**Calculated elastic constant C13 and bulk modulus of crystals of space group R-3m**

Listed here are 10 crystals of space group R-3m together with their elastic constant C13 and bulk modulus, each obtained from a MACE-MPA-0 calculation in MACE.

```
crystal     C13 (GPa)  bulk modulus (GPa)
Hf3V2N5         165.3               241.0
ErNbC2          149.2               227.8
Co2NiRh         108.2               204.1
InFe2Co4Sb      105.8               180.6
Ti2AsC          116.7               165.5
GaAuO2           90.2               131.6
AlNiCu2          79.4               131.1
BaMgSe2          32.1                47.7
Sb               27.3                36.9
Bi               27.4                31.1
```

Taken as a whole, the table shows a tendency for the elastic constant C13 to be higher in crystals whose bulk modulus is higher. Co2NiRh goes against this trend. Its bulk modulus is higher than that of Ti2AsC, 204.1 GPa against 165.5 GPa. Yet its elastic constant C13 is lower, 108.2 GPa against 116.7 GPa. Of all entries, Bi has the lowest bulk modulus at 31.1 GPa, and Hf3V2N5 the highest at 241.0 GPa.